# Point defects in crystals that contain oxygen: maximum atomic spin moment, change in volume per atom and substitution energy

Listed are 13 point defects in crystals that contain oxygen and their maximum atomic spin moment, change in volume per atom and substitution energy. The calculations used PBEsol and were carried out in the unnamed code.

| crystal | crystal structure | defect | max. spin moment of an atom (μB) | change in volume (%) | substitution energy (eV) |
|---|---|---|---|---|---|
| ZnAlGaO4 | Imma | Li-doped, cell of 28 atoms | 0.102 | -0.511 | 1.143 |
| Na2MoO4 | spinel | V-doped, cell of 56 atoms | 0.196 | -0.445 | 1.440 |
| LiNbO3 | R-3 | H-doped, cell of 40 atoms | 0.211 | 0.242 | 4.740 |
| CaSO4 | Cmcm | Y-doped, cell of 48 atoms | 0.311 | 0.405 | 2.498 |
| Ca2PtO4 | Pbam | N-doped, cell of 28 atoms | 0.422 | 0.110 | 3.184 |
| MgTi2O5 | Cmcm | Ag-doped, cell of 48 atoms | 0.430 | 1.492 | 6.805 |
| CuPb2TeO6 | I4/m | P-doped, cell of 50 atoms | 0.536 | 4.258 | 4.016 |
| MgSnO3 | R-3 | Cu-doped, cell of 40 atoms | 0.628 | -0.052 | 5.368 |
| TiZnO3 | R3c | V-doped, cell of 40 atoms | 0.759 | -0.496 | 2.555 |
| Ba2TiRuO6 | Fm-3m | Zr-doped, cell of 40 atoms | 1.029 | 2.067 | -0.599 |
| MgTa2O6 | P4_2/mnm | Ru-doped, cell of 36 atoms | 1.608 | -0.789 | 7.473 |
| Mg2VO4 | spinel | Cr-doped, cell of 28 atoms | 1.727 | -0.295 | 1.672 |
| BiFeO3 | R3c | Ag-doped, cell of 30 atoms | 3.465 | -3.303 | 2.848 |

At one end of the change in volume per atom column stands P-doped CuPb2TeO6 with 4.258 %. At the other end stands Ag-doped BiFeO3 with -3.303 %. Between the maximum atomic spin moment and the change in volume per atom, this table shows no clear connection. The defects carry no charge. Atoms removed or added are exchanged with the pure elements.